### Calculated density, volume per atom and band gap of crystals with the zinc-blende structure

Below are 16 crystals with the zinc-blende structure with their density, volume per atom and band gap, as calculated using Quantum ESPRESSO 7.5 with PW91.

```
crystal  density (g/cm³)  volume per atom (Å³)  band gap (eV)
AlP                2.309                  20.8           1.64
SiC                3.166                  10.5           1.41
AlN                3.188                  10.7           3.34
BN                 3.463                   5.9           4.51
ZnS                4.010                  20.2           1.97
AlSb               4.114                  30.0           1.23
GeTe               4.330                  38.4           0.00
InP                4.575                  26.5           0.39
CdS                4.604                  26.1           0.97
BAs                5.088                  14.0           1.23
ZnSe               5.122                  23.4           1.14
CdSe               5.381                  29.5           0.47
ZnTe               5.460                  29.3           1.05
ZnO                5.488                  12.3           0.70
NbN                6.571                  13.5           0.00
HfC                9.769                  16.2           0.32
```

Where density is higher, band gap is usually smaller. One exception: ZnTe has the higher density (5.460 g/cm³ against 4.330 g/cm³ for GeTe), yet its band gap (1.05 eV) is larger than that of GeTe (0.00 eV). SiC and AlN have nearly the same density (3.166 g/cm³ and 3.188 g/cm³) but clearly different band gaps (1.41 eV and 3.34 eV). For the 3 entries that contain aluminium, the mean density comes to 3.204 g/cm³. For the rest it is 5.156 g/cm³.